Below are Young's modulus, Debye temperature and density of 14 crystals of four elements. None of the values is measured. They were computed in LAMMPS with EAM.

\begin{tabular}{lrrr}
\hline
crystal & Young's modulus (GPa) & elastic Debye temperature (K) & density (g/cm³) \\
\hline
Al6NiCuPt2 (P3m1) & 33.5 & 173.32 & 7.07 \\
Al2Ni2Cu3Ag3 (Pm) & 80.6 & 265.77 & 7.84 \\
Fe5Ni4AgPt2 (Pmm2) & 81.0 & 232.32 & 11.47 \\
Zr3Al3NiCu2 (P-62m) & 86.3 & 300.23 & 6.06 \\
Fe4NiCu2Pt (Amm2) & 113.3 & 290.76 & 10.73 \\
CoNiCuPd (Pmm2) & 128.1 & 320.72 & 9.67 \\
Fe4Ni2PdPt (Pmm2) & 128.7 & 302.40 & 11.03 \\
FeCoNiPt (P4mm) & 129.3 & 281.01 & 12.91 \\
Fe3CoNi4Pt4 (Pmm2) & 141.1 & 277.70 & 14.28 \\
Fe2Ni3Pd2Pt (Pmm2) & 142.6 & 307.97 & 11.56 \\
Co4NiCu5Pt2 (Pmm2) & 149.6 & 318.86 & 11.89 \\
Co3NiPdPt (Pmm2) & 156.7 & 316.93 & 12.06 \\
CoNi4PdPt2 (Pmmm) & 159.4 & 303.30 & 13.47 \\
CoNiPdPt (Pmmm) & 163.0 & 300.40 & 13.53 \\
\hline
\end{tabular}

The density and the Young's modulus tend to rise together. Crystals with a higher density mostly have a higher Young's modulus. Fe5Ni4AgPt2 goes against this trend. Its density is higher than that of CoNiCuPd, 11.47 g/cm³ against 9.67 g/cm³. Yet its Young's modulus is lower, 81.0 GPa against 128.1 GPa. Fe3CoNi4Pt4 and Co3NiPdPt form another exception. Fe3CoNi4Pt4 has the higher density, at 14.28 g/cm³ against 12.06 g/cm³. Yet its Young's modulus is lower, at 141.1 GPa against 156.7 GPa. These are calculated crystals. Some have not been made and exist only on paper. The calculations do not show which can be.